Transverse speed of sound and maximum zone-centre phonon frequency without LO shift for a set of crystals of three elements

For 12 crystals of three elements, the transverse speed of sound and maximum zone-centre phonon frequency without LO shift were calculated with PET-OMat-S using UPET. The results are given below.

| crystal | structure | transverse speed of sound (km/s) | max. phonon at Γ, no LO shift (cm⁻¹) |
|---|---|---|---|
| SnPb4Se5 | I4/mmm | 1.7 | 138.4 |
| Zn4TeSe3 | P-43m | 2.2 | 191.0 |
| Cu2AgPt | R-3m | 2.0 | 218.1 |
| Pt3Ru3W2 | P-6m2 | 2.8 | 229.7 |
| MgFePd | Imma | 2.6 | 302.6 |
| Al6CoCu2 | P-3m1 | 3.1 | 315.6 |
| Ni7PtSi8 | Cm | 3.0 | 419.5 |
| Ga5As4N | Imm2 | 2.8 | 533.9 |
| GaFe3C | Pm-3m | 3.8 | 666.4 |
| Sc3Ga5N8 | P3m1 | 3.7 | 676.1 |
| TiV3O8 | Pmmm | 4.9 | 770.3 |
| ReMoO6 | P4mm | 3.9 | 910.9 |

Where the transverse speed of sound is higher, the maximum zone-centre phonon frequency without LO shift is usually higher as well. Al6CoCu2 and Ga5As4N run against this tendency: Al6CoCu2 has the higher transverse speed of sound (3.1 km/s against 2.8 km/s), yet its maximum zone-centre phonon frequency without LO shift is lower (315.6 cm⁻¹ against 533.9 cm⁻¹). Of the crystals listed, ReMoO6 has the highest maximum zone-centre phonon frequency without LO shift (910.9 cm⁻¹) and SnPb4Se5 the lowest maximum zone-centre phonon frequency without LO shift (138.4 cm⁻¹). The mean maximum zone-centre phonon frequency without LO shift is 625.5 cm⁻¹ among the 3 crystals that contain gallium and 388.5 cm⁻¹ among the others.